# Progress table: band gap, effective hole mass and formation energy of crystals that contain indium

In this round I calculated band gap, effective hole mass and formation energy for 10 crystals that contain indium using GPAW 26.7.0 with PBE+D3, and I list the values here. The mean atomic mass column is taken from the formulas and not from any of the runs.

```
crystal             band gap (eV)  hole mass (mₑ)  mean atomic mass (u)  formation energy (eV/atom)
AlInO3 (R-3c)               2.104            1.67                    38                       -2.24
AlInS3 (R32)                1.444            0.68                    48                       -0.88
AlGaIn2S6 (R3)              0.874            0.67                    52                       -0.76
GaInSeS (R3m)               0.712            0.25                    74                       -0.61
GaInSeS (P-6m2)             0.535            0.26                    74                       -0.59
In2SeS (P6_3mc)             0.534            0.20                    85                       -0.58
In4Se3S (P3m1)              0.361            0.14                    91                       -0.56
AlGa2In2P5 (Cm)             1.314            0.22                    55                       -0.40
AlGa2In2As3P2 (Cm)          0.536            0.12                    68                       -0.35
AlGa2InAs4 (Pm)             0.404            0.08                    73                       -0.35
```

Of the crystals in the table, AlInO3 has the largest effective hole mass (1.67 mₑ) and AlGa2InAs4 the smallest effective hole mass (0.08 mₑ). As far as I can see, the formation energy tends to run against the effective hole mass: where the effective hole mass is larger, the formation energy is usually lower. I note an exception in GaInSeS (P-6m2) compared with GaInSeS (R3m): its effective hole mass is larger (0.26 mₑ versus 0.25 mₑ), while its formation energy is higher (-0.59 eV/atom versus -0.61 eV/atom).